Results for crystals of space group P-6m2: maximum atomic spin moments

The table below lists the maximum atomic spin moments of 12 crystals of space group P-6m2, as calculated with r2SCAN in the unnamed plane-wave code. Prior to these calculations, all structures were relaxed with PBE. The values of mean atomic mass were taken from the formulas and are not outputs of the calculations.

| crystal | max. spin moment of an atom (μB) | mean atomic mass (u) |
|---|---|---|
| Co7Sn4 | 1.7 | 81 |
| NiCu2Te3 | 0.5 | 95 |
| Fe11Ni | 2.8 | 56 |
| Mn2In2N3Cl3 | 3.8 | 49 |
| Co4PtGe | 2.0 | 84 |
| Mn6SnBi | 3.2 | 82 |
| Mn2BiBr | 4.3 | 100 |
| Ru4SiGe | 1.1 | 84 |
| NiCu2S3 | 0.9 | 47 |
| FeCu2Se3 | 3.1 | 70 |
| Cr3Fe3Ge2 | 2.5 | 59 |
| NiCu2Se3 | 0.8 | 70 |

The maximum atomic spin moment ranges from 0.5 μB for NiCu2Te3 to 4.3 μB for Mn2BiBr. Within this set of crystals, the maximum atomic spin moment shows no evident dependence on the mean atomic mass. For the 3 crystals in the table that contain manganese, the mean maximum atomic spin moment amounts to 3.8 μB. The remaining crystals average 1.7 μB.